## Calculated surface energy and mean nearest-neighbour distance of films that contain indium

For each of 11 films that contain indium, the table gives the surface energy and mean nearest-neighbour distance as calculated with SevenNet-l3i5 in SevenNet 0.13.0.

```
crystal,crystal structure,film,surface energy (J/m²),mean nearest-neighbour distance (Å)
GaInSb2(11-20),R3m,6.7 Å,0.311,2.70
InAs(11-20),wurtzite,6.5 Å,0.430,2.67
AlInAs2(10-10),P-3m1,6.7 Å,0.406,2.66
Al2In3Sb3As2(100),Imm2,6.7 Å,0.409,2.66
AlIn2As3(11-20),P3m1,4.3 Å,0.406,2.56
GaInSbP(11-20),R3m,8.4 Å,0.244,2.53
AlInSbP(11-20),R3m,6.3 Å,0.370,2.51
AlIn3P4(010),Cm,8.3 Å,0.640,2.47
GaInO3(0001),R-3,14.1 Å,0.980,2.01
YGaIn2N4(010),Cm,3.6 Å,0.879,1.98
InAlN2(11-20),P3m1,8.3 Å,1.200,1.93
```

The surface energy ranges from 0.244 J/m² for GaInSbP(11-20) to 1.200 J/m² for InAlN2(11-20). The table shows a broad inverse relation between mean nearest-neighbour distance and surface energy: a larger mean nearest-neighbour distance usually accompanies a lower surface energy. The trend does not hold for InAs(11-20) relative to GaInSbP(11-20): mean nearest-neighbour distance 2.67 Å against 2.53 Å, surface energy 0.430 J/m² against 0.244 J/m². The crystal with the larger mean nearest-neighbour distance thus has the higher surface energy. Al2In3Sb3As2(100) and AlInSbP(11-20) also depart from the tendency. Al2In3Sb3As2(100) has the larger mean nearest-neighbour distance (2.66 Å against 2.51 Å), but its surface energy, 0.409 J/m², is higher than that of AlInSbP(11-20), 0.370 J/m². Mean surface energy: 0.334 J/m² for the 4 crystals that contain antimony, 0.706 J/m² for the rest.